# The band gaps of crystals that contain sulfur

Using PBE+SOC calculations run in VASP, the band gaps were determined for 8 crystals that contain sulfur. The results are shown below. All structures entering these calculations had previously been relaxed with PBEsol. The mean atomic mass given in the table is not a calculated result but follows directly from the chemical formula.

| crystal | structure | mean atomic mass (u) | band gap (eV) |
|---|---|---|---|
| Sr4SeS3 | Pm-3m | 65.70 | 2.3 |
| SnSeSN2 | I-4m2 | 51.55 | 0.0 |
| SrPb3Se2S2 | R-3m | 116.41 | 0.5 |
| CaPb3Se2S2 | R-3m | 110.47 | 0.4 |
| Be4HgSe4S | Imm2 | 58.46 | 1.7 |
| Cd4SeS3 | Pm-3m | 78.10 | 0.0 |
| BaPb3Se2S2 | R-3m | 122.62 | 0.5 |
| Sn2PbSe2S | P-3m1 | 105.77 | 0.3 |

Within this set, the mean atomic mass of a crystal gives little indication of its band gap.